Calculated with PET-OMAD-S+D3(BJ) in UPET, the distance to the site's neighbours, substitution energy and change in volume per atom of 8 point defects in crystals that contain germanium are listed here.

| crystal | crystal structure | defect | mean distance to neighbours (Å) | substitution energy (eV) | change in volume (%) |
|---|---|---|---|---|---|
| Ti4GeC3 | P-43m | As-doped, cell of 32 atoms | 2.38 | -1.821 | -0.1 |
| GeC | P3m1 | Al-doped, cell of 30 atoms | 1.99 | 0.169 | 0.4 |
| Si7Ge6C | R3 | Ga-doped, cell of 28 atoms | 2.38 | 0.240 | 0.3 |
| SiGe7 | Pmn2_1 | Sb-doped, cell of 32 atoms | 2.61 | 0.691 | 2.2 |
| SiGeO4 | P-42_1m | Ga-doped, cell of 24 atoms | 1.93 | 1.373 | 1.1 |
| MgGeP2 | I-42d | Bi-doped, cell of 32 atoms | 2.60 | 1.561 | 2.4 |
| Ru4Si3Ge | R3 | In-doped, cell of 32 atoms | 2.75 | 1.703 | 1.5 |
| SiGe3O8 | Pmmm | Sb-doped, cell of 48 atoms | 1.95 | 2.506 | 1.7 |

Substitution energy ranges from -1.821 eV for As-doped Ti4GeC3 to 2.506 eV for Sb-doped SiGe3O8. Where the substitution energy is higher, the change in volume per atom is mostly larger too.

An exception is In-doped Ru4Si3Ge. Its substitution energy, 1.703 eV, is higher than that of Sb-doped SiGe7, 0.691 eV, but its change in volume per atom, 1.5 %, is smaller than the 2.2 % of Sb-doped SiGe7. The tendency likewise fails for Sb-doped SiGe3O8 against Bi-doped MgGeP2: a higher substitution energy (2.506 eV against 1.561 eV) goes with a smaller change in volume per atom (1.7 % against 2.4 %). The substitution energy averages -0.471 eV among the 3 crystals that contain carbon and 1.567 eV among the rest. Defect energies are for neutral defects, with atoms exchanged with the pure elements.